The bulk moduli shown here were calculated for 17 crystals of two elements with the unnamed code at the PBEsol level. Mean atomic masses are taken from the formulas, not from the calculations.

```
crystal           bulk modulus (GPa)  mean atomic mass (u)
SmBi (rock salt)                  41                 179.7
CaGe2 (P-3m1)                     52                  61.8
SnSb (Pm-3m)                      61                 120.2
GdAg2 (I4/mmm)                    82                 124.3
SeS (Fm-3m)                       89                  55.5
ZrAl3 (I4/mmm)                   108                  43.0
PtAl2 (fluorite)                 139                  83.0
MgB2 (AlB2 type)                 147                  15.3
Nb3Au (Cmmm)                     190                 118.9
SiRh (Pnma)                      208                  65.5
Ni3C (R-3c)                      226                  47.0
IrGa (Pm-3m)                     244                 131.0
MoPt (P-6m2)                     295                 145.5
SiOs (Pm-3m)                     313                 109.2
MoRu3 (P6_3/mmc)                 328                  99.8
VN (P6_3/mmc)                    347                  32.5
OsN2 (Pnnm)                      389                  72.7
```

The table shows no clear relation between mean atomic mass and bulk modulus. At 389 GPa, the bulk modulus of OsN2 is the highest in the table. At 41 GPa, that of SmBi is the lowest.